Using Quantum ESPRESSO with vdW-DF3-opt1, we computed the densities of states near the Fermi level of 6 crystals that contain titanium. The results are listed in the table. The column with the mean atomic mass was added from the formulas and was not an output of the calculations.

| crystal | structure | mean atomic mass (u) | DOS within 0.2 eV of the Fermi level (states/eV per atom) |
|---|---|---|---|
| TiTe2 | CdI2 type | 101 | 0.5 |
| TiTe2 | P6_3/mmc | 101 | 0.5 |
| Ti3Sn | Cu3Au type | 66 | 1.5 |
| Ti3In | P4/mmm | 65 | 1.7 |
| Ti2Nb4C3 | P-3m1 | 56 | 0.9 |
| TiSi2 | Fddd | 35 | 0.4 |

Across the table, the mean atomic mass did not follow the density of states near the Fermi level in any clear way.